In the following table, 6 crystals of space group P4/mmm are compared by their density, Debye temperature and longitudinal speed of sound. These values come from calculations with PBEsol in Quantum ESPRESSO.

```
crystal,density (g/cm³),elastic Debye temperature (K),longitudinal speed of sound (km/s)
Sr2CaAsBr3,3.9,242.1,3.995
La2SbP,5.9,267.2,4.420
RbKF2,3.3,267.3,3.988
K2ClF,2.2,269.8,4.262
ScAlIr2,12.9,373.6,5.147
Ga2CoRu,10.0,451.1,5.874
```

Crystals with a higher Debye temperature mostly have a higher longitudinal speed of sound as well, although this is a tendency and not a strict rule. RbKF2 and Sr2CaAsBr3 go against this tendency. RbKF2 has the higher Debye temperature of the two (267.3 K against 242.1 K), but its longitudinal speed of sound (3.988 km/s) is lower than that of Sr2CaAsBr3 (3.995 km/s). Of the crystals in the table, Ga2CoRu has the highest Debye temperature, at 451.1 K, and Sr2CaAsBr3 has the lowest Debye temperature, at 242.1 K.